Computed values for crystals of space group P6_3/mmc that contain oxygen: volume per atom, density and formation energy

For 17 crystals of space group P6_3/mmc that contain oxygen I ran SevenNet-l3i5 calculations in SevenNet. The table shows the resulting volume per atom, density and formation energy. The mean atomic mass in the table is taken from the formula and is not a calculation result.

| crystal | volume per atom (Å³) | density (g/cm³) | formation energy (eV/atom) | mean atomic mass (u) |
|---|---|---|---|---|
| InBiO2 | 19.720 | 7.5 | −0.869 | 88.9 |
| RuPbO3 | 13.049 | 9.1 | −0.919 | 71.3 |
| KBiO2 | 21.275 | 5.5 | −1.069 | 70.0 |
| NaBiO2 | 19.393 | 5.7 | −1.145 | 66.0 |
| KSmO2 | 20.446 | 4.5 | −2.459 | 55.4 |
| NaSmO2 | 18.601 | 4.6 | −2.538 | 51.3 |
| SnO2 | 29.810 | 2.8 | −1.209 | 50.2 |
| LuAlO3 | 11.418 | 7.3 | −3.330 | 50.0 |
| Zn2GaInO5 | 12.254 | 6.0 | −1.601 | 43.9 |
| GaInCu2O5 | 12.021 | 6.0 | −1.111 | 43.5 |
| LaAlO3 | 13.746 | 5.2 | −3.098 | 42.8 |
| ScZn2InO5 | 13.009 | 5.3 | −2.007 | 41.2 |
| Zn4AlInO7 | 12.021 | 5.5 | −1.763 | 39.6 |
| Zn2Ga2O5 | 11.381 | 5.7 | −1.629 | 38.9 |
| ScGaO3 | 11.345 | 4.8 | −2.686 | 32.5 |
| MgO | 11.377 | 2.9 | −2.658 | 20.2 |
| SiO2 | 17.291 | 1.9 | −2.788 | 20.0 |

The volume per atom and the mean atomic mass follow each other fairly well: a larger volume per atom mostly means a higher mean atomic mass, with some exceptions. I'd point to SiO2 and LuAlO3 as one exception. The volume per atom is 17.291 Å³ for SiO2 and 11.418 Å³ for LuAlO3, while the mean atomic mass is 20.0 u for SiO2 and 50.0 u for LuAlO3, so the mean atomic mass of SiO2 is lower despite its larger volume per atom.